Table of surface energy and work function for films with (101) faces that contain bismuth

The table below lists surface energy and work function for 8 films with (101) faces that contain bismuth. All values were calculated at the PBEsol level with VASP.

```json
[
  {"crystal": "La2BiO2(101)", "crystal structure": "I4/mmm", "film": "11.6 Å", "surface energy (J/m²)": 0.79, "work function (eV)": 1.734},
  {"crystal": "Ce2BiO2(101)", "crystal structure": "I4/mmm", "film": "7.6 Å", "surface energy (J/m²)": 0.97, "work function (eV)": 2.114},
  {"crystal": "Gd2BiO2(101)", "crystal structure": "I4/mmm", "film": "11.2 Å", "surface energy (J/m²)": 0.92, "work function (eV)": 2.247},
  {"crystal": "Y2BiO2(101)", "crystal structure": "I4/mmm", "film": "11.1 Å", "surface energy (J/m²)": 0.98, "work function (eV)": 2.334},
  {"crystal": "RbFe2Bi2(101)", "crystal structure": "I4/mmm", "film": "10.5 Å", "surface energy (J/m²)": 0.60, "work function (eV)": 3.007},
  {"crystal": "FeBi2(101)", "crystal structure": "I4/mcm", "film": "10.9 Å", "surface energy (J/m²)": 0.47, "work function (eV)": 4.023},
  {"crystal": "InBi(101)", "crystal structure": "P4/nmm", "film": "13.8 Å", "surface energy (J/m²)": 0.39, "work function (eV)": 4.043},
  {"crystal": "CuBi2(101)", "crystal structure": "I4/mcm", "film": "11.0 Å", "surface energy (J/m²)": 0.41, "work function (eV)": 4.077}
]
```

In general, the surface energy is lower where the work function is larger. The relation is a tendency, not a rule. Y2BiO2(101) and La2BiO2(101) do not follow this tendency. Y2BiO2(101) has the larger work function (2.334 eV against 1.734 eV), but its surface energy (0.98 J/m²) is higher than that of La2BiO2(101) (0.79 J/m²). The mean surface energy is 0.92 J/m² over the 4 crystals that contain oxygen and 0.47 J/m² over all other entries. In this table the surface energy is highest for Y2BiO2(101) and lowest for InBi(101), with values of 0.98 J/m² and 0.39 J/m².